Using the unnamed code with r2SCAN, we calculated the band gap, ionisation energy and electron affinity of 6 films that contain tellurium, and the results are collected in the table. Relaxation of the structures had been done with PBEsol ahead of these runs.

| crystal | crystal structure | film | band gap (eV) | ionisation energy (eV) | electron affinity (eV) |
|---|---|---|---|---|---|
| ScZn2Te3H(11-20) | P-6m2 | 5.8 Å | 0.9 | 5.39 | 4.49 |
| Ge4Sn2Te3Se3(010) | Cm | 12.5 Å | 0.6 | 4.66 | 4.02 |
| AlAuTe2(11-20) | P3m1 | 8.8 Å | 1.4 | 5.41 | 4.04 |
| Zn2Cd2TeS3(11-20) | P3m1 | 8.1 Å | 2.0 | 5.64 | 3.65 |
| ZnHgTeSe(11-20) | R3m | 6.5 Å | 1.3 | 5.48 | 4.16 |
| WTeO6(10-10) | R-3 | 7.3 Å | 1.4 | 8.21 | 6.81 |

Crystals with a higher ionisation energy mostly have a larger band gap as well, though not without exceptions. ZnHgTeSe(11-20) and AlAuTe2(11-20) run against this tendency: ZnHgTeSe(11-20) has the higher ionisation energy of the two (5.48 eV against 5.41 eV), yet its band gap is smaller (1.3 eV against 1.4 eV). Values of band gap range from 0.6 eV for Ge4Sn2Te3Se3(010) up to 2.0 eV for Zn2Cd2TeS3(11-20).